The net spin moments per atom of 12 crystals of four elements were calculated with PBEsol in Quantum ESPRESSO 7.5 and are listed below. Structural relaxation was done separately, with PBE. Unlike the other columns, the mean atomic mass is not a result of the calculations but of the formula.

| crystal | structure | mean atomic mass (u) | net moment per atom (μB) |
|---|---|---|---|
| Sr2MnFeO6 | P4/mmm | 38.20 | 0.7 |
| Fe2CoPt3Rh2 | Pmm2 | 120.21 | 1.2 |
| NbVCrN3 | P-62m | 39.64 | 0.2 |
| Na4IrRuO6 | C2 | 40.10 | 0.2 |
| TaNbCr2O8 | C222 | 42.15 | 0.5 |
| Ca2VCoO6 | P4/mmm | 28.60 | 0.2 |
| NbVCrN3 | P-62c | 39.64 | 0.2 |
| NbV2MoO8 | Pm | 34.89 | 0.3 |
| Hf2TiNbO8 | P-4m2 | 52.15 | 0.0 |
| TaNb2VSe8 | Cmmm | 87.46 | 0.1 |
| Y2AlCo2As | P4mm | 66.26 | 0.1 |
| FeCo3Pt3Mo | P-4m2 | 114.23 | 0.9 |

- The net spin moment per atom is largest for Fe2CoPt3Rh2 (1.2 μB) and smallest for Hf2TiNbO8 (0.0 μB).
- Net spin moment per atom and mean atomic mass appear unrelated in these data.
- Mean net spin moment per atom: 0.9 μB for the 3 crystals that contain iron, 0.2 μB for the rest.